# Comparing effective electron mass, effective hole mass and density across crystals of space group Cm

Here we have calculated the effective electron mass, effective hole mass and density for 11 crystals of space group Cm, using PBEsol as the method and VASP 6.6.1 as the program, and collected the results in a table.

| crystal | electron mass (mₑ) | hole mass (mₑ) | density (g/cm³) |
|---|---|---|---|
| Al2In3As4P | 0.05 | 0.110 | 4.782 |
| Al2Ga3InAs5P | 0.05 | 0.121 | 4.675 |
| ZnCd3Se4 | 0.06 | 0.174 | 5.586 |
| Al5Sb2As3 | 0.33 | 0.319 | 3.954 |
| ZnCd7S8 | 0.12 | 0.325 | 4.783 |
| Mg4Zn2CdHgS8 | 0.17 | 0.399 | 3.718 |
| AlGa9In2N12 | 0.15 | 0.454 | 6.110 |
| CdHg3Pb2Te4Se2 | 0.20 | 0.548 | 7.669 |
| Y3AlN4 | 0.31 | 0.600 | 4.712 |
| Hf3Ti3N4O6 | 0.98 | 1.532 | 6.895 |
| YSc3Si6N8O6 | 1.01 | 1.696 | 3.747 |

As a rule of thumb for this table, a larger effective electron mass mostly comes with a larger effective hole mass, even if not every pair of crystals follows it. We should not expect the rule to hold for every pair. For Al5Sb2As3 and AlGa9In2N12, the effective electron mass values are 0.33 mₑ and 0.15 mₑ, so Al5Sb2As3 has the larger one, but the effective hole mass values are 0.319 mₑ and 0.454 mₑ, and the effective hole mass of Al5Sb2As3 is smaller.